A table of ionisation energy and band gap for films that contain antimony

The table gives calculated ionisation energy and band gap for 12 films that contain antimony. The calculations were done in CP2K at the LDA level. Before these calculations, the crystal structures had been relaxed with PBE.

```json
[
  {"crystal": "Al4GaSb2As3(11-20)", "crystal structure": "R3m", "film": "4.2 Å", "ionisation energy (eV)": 5.5, "band gap (eV)": 1.653},
  {"crystal": "Al2GaIn2Sb5(100)", "crystal structure": "Imm2", "film": "9.1 Å", "ionisation energy (eV)": 4.9, "band gap (eV)": 0.814},
  {"crystal": "AlGaInBSb4(010)", "crystal structure": "Cm", "film": "8.5 Å", "ionisation energy (eV)": 5.0, "band gap (eV)": 0.802},
  {"crystal": "Ge2Sb2Te5(010)", "crystal structure": "Cm", "film": "6.1 Å", "ionisation energy (eV)": 4.8, "band gap (eV)": 0.706},
  {"crystal": "Al2Ga3Sb5(11-20)", "crystal structure": "R3m", "film": "8.8 Å", "ionisation energy (eV)": 4.8, "band gap (eV)": 0.691},
  {"crystal": "GaIn3Sb4(010)", "crystal structure": "Cm", "film": "9.3 Å", "ionisation energy (eV)": 4.7, "band gap (eV)": 0.605},
  {"crystal": "Al2Ga4Sb4AsP(010)", "crystal structure": "–", "film": "9 Å, P at the surface", "ionisation energy (eV)": 4.8, "band gap (eV)": 0.595},
  {"crystal": "In2SbP(110)", "crystal structure": "–", "film": "8 Å, Sb at the surface", "ionisation energy (eV)": 4.4, "band gap (eV)": 0.534},
  {"crystal": "InAlSb2(11-20)", "crystal structure": "P3m1", "film": "6.8 Å", "ionisation energy (eV)": 5.1, "band gap (eV)": 0.517},
  {"crystal": "Ga6Sb3AsP2(10-10)", "crystal structure": "P31m", "film": "6.2 Å", "ionisation energy (eV)": 5.2, "band gap (eV)": 0.425},
  {"crystal": "Al3Ga2InSb6(100)", "crystal structure": "C2", "film": "6.7 Å", "ionisation energy (eV)": 5.1, "band gap (eV)": 0.369},
  {"crystal": "Al2Ga2SbAs3(11-20)", "crystal structure": "R3m", "film": "6.2 Å", "ionisation energy (eV)": 5.2, "band gap (eV)": 0.271}
]
```

Of all the crystals in the table, Al4GaSb2As3(11-20) has the largest band gap (1.653 eV) and Al2Ga2SbAs3(11-20) the smallest (0.271 eV). For these crystals, the ionisation energy does not follow the band gap in any obvious way.